## Calculated lattice parameter c and volume per atom of crystals with the wurtzite structure that contain phosphorus

I've put the lattice parameter c and volume per atom of 6 crystals with the wurtzite structure that contain phosphorus into the table below. The figures come from MACE-MPA-0 calculations run in MACE. The mean atomic mass isn't a calculated result, of course: it follows directly from the formula.

```
crystal  c (Å)  volume per atom (Å³)  mean atomic mass (u)
BiP       6.04                31.348                119.98
InP       6.92                26.676                 72.90
AlP       6.38                20.796                 28.98
BP        5.33                11.786                 20.89
WP        8.19                15.948                107.41
GaP       6.39                20.991                 50.35
```

On the whole, crystals with a larger volume per atom also have a higher mean atomic mass, though not without exceptions. The trend breaks down for GaP and WP. Although GaP has the larger volume per atom of the two (20.991 Å³ and 15.948 Å³), its mean atomic mass is lower than that of WP (50.35 u and 107.41 u).